Point defects in crystals that contain calcium: change in volume per atom and maximum gap near the Fermi level

For 7 point defects in crystals that contain calcium we calculated the change in volume per atom and maximum gap near the Fermi level with PBEsol, running GPAW, and the results are summarised below.

```
crystal,crystal structure,defect,change in volume (%),max. gap near the Fermi level (eV)
CaF2,fluorite,"Ce-doped, cell of 24 atoms",3.618,6.807
CaMgFeH6,F-43m,"Al-doped, cell of 36 atoms",3.172,1.179
Ca4Te3Se,Pm-3m,25% Bi,2.501,0.449
CaCl2,Pnnm,"Na-doped, cell of 24 atoms",0.302,5.384
Ca2Ge,Pnma,25% As,-0.255,0.478
Rb2Ca2SbAs,P4mm,"25% Ba, +1.5% biaxial strain in the (001) plane",-0.403,1.295
CaPbF4,P2_1/m,12.5% O,-2.429,2.912
```

The values give no clear sign that maximum gap near the Fermi level and change in volume per atom are connected in this set. At the top end, Ce-doped CaF2 reaches a maximum gap near the Fermi level of 6.807 eV, and at the bottom end Ca4Te3Se with 25% Bi has 0.449 eV.